**How crystals that contain manganese compare: maximum lasting d-shell moment and maximum instantaneous d-shell moment**

Here are 9 crystals that contain manganese with their maximum lasting d-shell moment and maximum instantaneous d-shell moment. None of these numbers were measured. They come from PBEsol+DMFT calculations run in w2dynamics. The atom positions and cell shapes come from an earlier relaxation with PBEsol. DMFT describes the paramagnet at 600 K. One column needs no calculation. The mean atomic mass comes straight from the formula.

\begin{tabular}{lrrrr}
\hline
crystal & structure & mean atomic mass (u) & max. lasting moment of a d shell (μB) & max. instantaneous moment of a d shell (μB) \\
\hline
Mn4GaCo2Si & P-4m2 & 54.4 & 2.72 & 3.068 \\
MnRuGe & P6\_3/mmc & 76.2 & 3.08 & 3.332 \\
Mn3P4 & Immm & 41.2 & 3.49 & 3.649 \\
MnZnNiRh & Pmmm & 70.5 & 3.66 & 3.799 \\
MnCu4Sn & R3m & 71.3 & 3.72 & 3.814 \\
Mn4Pt5 & I4/mmm & 132.8 & 3.80 & 3.925 \\
MnIn2AgSe2S2 & Fmm2 & 76.8 & 4.16 & 4.221 \\
MnPbAsF & P4/nmm & 89.0 & 4.33 & 4.408 \\
MnGaInTe4 & I-4 & 107.1 & 4.76 & 4.786 \\
\hline
\end{tabular}

Sort the crystals by maximum lasting d-shell moment or by maximum instantaneous d-shell moment. Both ways give exactly the same order.